Table of maximum shift of a host atom and defect formation energy for phosphorus vacancies

The table below gives the maximum shift of a host atom and defect formation energy of 9 phosphorus vacancies, calculated with PBE in the unnamed plane-wave code.

```
crystal    crystal structure                                               defect  max. shift of a host atom (Å)  defect formation energy (eV)
FePTe3                     –                   P vacancy, sheet, cell of 29 atoms                            1.0                          0.36
Cs4PBr                  R-3m                          P vacancy, cell of 23 atoms                            0.3                          1.45
AgP2                  P2_1/c            P vacancy (5-fold site), cell of 23 atoms                            0.4                          1.62
Zn3P2               P4_2/nmc            P vacancy (site 3 of 3), cell of 39 atoms                            0.4                          2.26
InP              zinc blende                          P vacancy, cell of 31 atoms                            0.2                          2.66
AlGa3P4                 Amm2  P vacancy (next to 1 Al and 3 Ga), cell of 31 atoms                            0.2                          3.50
CaZnPI                   R3m                          P vacancy, cell of 27 atoms                            0.1                          3.57
TaNb3AsP3                 Cm            P vacancy (site 3 of 3), cell of 23 atoms                            0.0                          4.30
Ta2AsP                  Imm2                          P vacancy, cell of 35 atoms                            0.1                          4.43
```

The defect formation energy ranges from 0.36 eV for the P vacancy in FePTe3 to 4.43 eV for the P vacancy in Ta2AsP. The defect formation energy and the maximum shift of a host atom tend to move in opposite directions: crystals with a higher defect formation energy mostly show a smaller maximum shift of a host atom. An exception can be seen in the P vacancy in Zn3P2, whose defect formation energy (2.26 eV) is higher than that of the P vacancy in Cs4PBr (1.45 eV), while its maximum shift of a host atom (0.4 Å) is larger than that of the P vacancy in Cs4PBr (0.3 Å). The defect energies are for neutral defects, with atoms exchanged with the pure elements.